Table of density and volume per atom for crystals of three elements

The table below lists the density and volume per atom of 15 crystals of three elements, all calculated with PW91 in GPAW.

| crystal | structure | density (g/cm³) | volume per atom (Å³) |
|---|---|---|---|
| Cd2TeSe | P-4m2 | 5.511 | 32.5 |
| GaAuTe2 | R3m | 6.826 | 31.7 |
| MgHgSe2 | P3m1 | 5.526 | 28.8 |
| GaAlAs2 | P-4m2 | 4.319 | 23.7 |
| Y2PN | P4/mmm | 4.888 | 18.9 |
| ZrTaGe2 | Pmm2 | 9.478 | 18.3 |
| TiSiGe | Fdd2 | 5.409 | 15.2 |
| CuBS2 | I-42d | 4.013 | 14.3 |
| SrHfO3 | cubic perovskite | 7.294 | 14.3 |
| Ga6AsN5 | P31m | 5.723 | 13.6 |
| NbMn2Al | Heusler | 7.075 | 13.5 |
| Sc2CdO4 | spinel | 4.782 | 13.2 |
| AlNiCu | I4mm | 6.771 | 12.2 |
| Al2FeCo | Heusler | 5.969 | 11.7 |
| LiNbO3 | R-3 | 4.306 | 11.4 |

I could not find any clear connection between the volume per atom and the density in these crystals. Density is mean atomic mass over volume per atom. With u for the mass and Å³ for the volume, a factor of 1.6605 turns this into g/cm³. Cd2TeSe has the largest volume per atom in the table, at 32.5 Å³. The smallest volume per atom belongs to LiNbO3, at 11.4 Å³.